This table covers 14 point defects in crystals that contain sulfur. Their maximum atomic spin moment and density of states near the Fermi level were calculated with LDA using CP2K. The crystal structures had been relaxed with PBE+D3(BJ) before these calculations.

| crystal | crystal structure | defect | max. spin moment of an atom (μB) | DOS within 0.4 eV of the Fermi level (states/eV per atom) |
|---|---|---|---|---|
| VMoS4 | P-6m2 | Sb-doped, cell of 24 atoms | 0.000 | 0.52 |
| VS2 | P6_3/mmc | F interstitial, cell of 25 atoms | 0.622 | 0.54 |
| ScVSe2S2 | P3m1 | S-on-Se antisite (next to 3 Sc), cell of 24 atoms | 1.017 | 0.57 |
| VMoTe2S2 | P3m1 | Te vacancy (next to 3 Mo), cell of 23 atoms | 0.798 | 0.50 |
| VMoSe2S2 | P3m1 | Sb-doped, cell of 24 atoms | 0.731 | 0.52 |
| TiVS4 | P-3m1 | Ga-doped, −2.4% biaxial strain in the (0001) plane, cell of 24 atoms | 0.222 | 0.41 |
| VMo3Te2S6 | P3m1 | Br-doped, cell of 36 atoms | 0.753 | 0.39 |
| Ti2VSe2S4 | P3m1 | Sb-doped, cell of 36 atoms | 1.186 | 0.48 |
| Sc2CuSeS3 | P-6m2 | Sb-doped, cell of 28 atoms | 0.000 | 0.45 |
| VBiS4 | P-6m2 | Cd-doped, cell of 24 atoms | 0.000 | 0.76 |
| VMoSeS3 | P3m1 | Se vacancy, cell of 23 atoms | 0.000 | 0.49 |
| VSeS | P6_3mc | As-doped, cell of 24 atoms | 0.000 | 0.66 |
| V2TeS3 | P3m1 | S-on-Te antisite, cell of 24 atoms | 0.979 | 0.63 |
| V2TeSeS2 | P3m1 | 25% In | 0.743 | 0.73 |

Cd-doped VBiS4 shows the highest density of states near the Fermi level in the table (0.76 states/eV per atom), while Br-doped VMo3Te2S6 shows the lowest (0.39 states/eV per atom). Across these crystals, densities of states near the Fermi level and maximum atomic spin moments vary without evident connection.